**Minimum optical phonon frequency, mean nearest-neighbour distance and maximum zone-centre phonon frequency without LO shift of crystals that contain niobium: calculated values**

For 9 crystals that contain niobium, the minimum optical phonon frequency, mean nearest-neighbour distance and maximum zone-centre phonon frequency without LO shift were calculated with rev-vdW-DF2, using CP2K. The results are collected in the following table.

| crystal | structure | min. optical phonon at Γ (cm⁻¹) | mean nearest-neighbour distance (Å) | max. phonon at Γ, no LO shift (cm⁻¹) |
|---|---|---|---|---|
| Nb2SnS6 | P-3m1 | 30.2 | 2.52 | 376 |
| TiNbCN | P4/mmm | 236.2 | 2.19 | 596 |
| TaNbN | P4/nmm | 99.4 | 2.21 | 580 |
| NbSe2 | CdI2 type | 144.4 | 2.62 | 300 |
| TaNbW2 | F-43m | 161.4 | 2.79 | 235 |
| NbC | P6_3/mmc | 233.3 | 2.14 | 660 |
| NbMoSe3S | P3m1 | 23.0 | 2.54 | 376 |
| ZrNbC2 | P4/mmm | 216.2 | 2.29 | 622 |
| HfNbCN | P4/mmm | 174.7 | 2.24 | 577 |

Where the maximum zone-centre phonon frequency without LO shift was higher, the mean nearest-neighbour distance was mostly smaller. One exception was ZrNbC2: its maximum zone-centre phonon frequency without LO shift was higher than that of TaNbN (622 cm⁻¹ against 580 cm⁻¹), yet its mean nearest-neighbour distance, 2.29 Å, was larger than the 2.21 Å of TaNbN. The mean nearest-neighbour distance ranged from 2.14 Å for NbC to 2.79 Å for TaNbW2.